## Computed mean nearest-neighbour distance and bulk modulus for crystals of three elements

For 11 crystals of three elements, we calculated the mean nearest-neighbour distance and bulk modulus. The calculations used PET-OMat-S and were carried out in UPET.

| crystal | mean nearest-neighbour distance (Å) | bulk modulus (GPa) |
|---|---|---|
| LiAlTe2 (I-42d) | 2.6824 | 28.0 |
| Hf4Te3S5 (Cm) | 2.6308 | 38.1 |
| CdSnS2 (Pmmm) | 2.7891 | 61.0 |
| Ti3AlCu2 (P4/mmm) | 2.7132 | 116.9 |
| TaNbGa6 (Cmmm) | 2.7012 | 124.9 |
| HfNiSi4 (R-3m) | 2.3938 | 132.4 |
| NiPdSi2 (Pmm2) | 2.3841 | 159.8 |
| Co3PdPt3 (R3) | 2.6183 | 171.2 |
| TiTaC (R3m) | 2.1392 | 172.8 |
| ZrHfO4 (I-4m2) | 2.0746 | 179.2 |
| CuPtIr (half-Heusler) | 2.4858 | 192.0 |

As a rule, the mean nearest-neighbour distance is smaller where the bulk modulus is higher. CdSnS2 and LiAlTe2 go against this tendency. CdSnS2 has the higher bulk modulus, 61.0 GPa against 28.0 GPa. Yet its mean nearest-neighbour distance is larger, 2.7891 Å against 2.6824 Å. The tendency also breaks down for Ti3AlCu2 and Hf4Te3S5. With 116.9 GPa, Ti3AlCu2 has a higher bulk modulus than Hf4Te3S5, which has 38.1 GPa. Even so, the mean nearest-neighbour distance of Ti3AlCu2 is larger, at 2.7132 Å versus 2.6308 Å. CdSnS2 has the largest mean nearest-neighbour distance in the table. The smallest belongs to ZrHfO4.